Calculated values of the shear modulus and elastic constant C11 are reported for 13 crystals of two elements. SIESTA was used throughout, with WC as the method.

```
crystal     structure  shear modulus (GPa)  C11 (GPa)
CdSe2            Pa-3                20.63       86.6
BaO         NiAs type                33.43      123.4
ScRu        CsCl type                59.77      264.1
AuPd        CsCl type                41.88      194.8
CdS          wurtzite                16.72       91.3
ZnAg3      Cu3Au type                35.51      139.8
ZnSe2            Pa-3                35.52      115.9
Li2Pt          P6/mmm                33.82      108.4
Al2Au    antifluorite                40.13      148.6
HgSe2            Pa-3                10.55       71.6
BaIn3      Cu3Au type                20.76       55.9
SrSe2          I4/mcm                25.97       75.8
SrO         NiAs type                51.44      165.8
```

On the whole, crystals with a higher elastic constant C11 are found to have a higher shear modulus. Contrary to this tendency, CdS has a higher elastic constant C11 than BaIn3 (91.3 GPa against 55.9 GPa), while its shear modulus is lower (16.72 GPa against 20.76 GPa).

The mean shear modulus amounts to 23.17 GPa for the 4 crystals that contain selenium and to 37.05 GPa for the others. For ZnSe2 35.52 GPa, CdSe2 20.63 GPa, HgSe2 10.55 GPa, where one element is replaced by the next heavier member of its group, the shear modulus becomes smaller at each step. Of all entries, ScRu shows the highest shear modulus (59.77 GPa) and HgSe2 the lowest (10.55 GPa).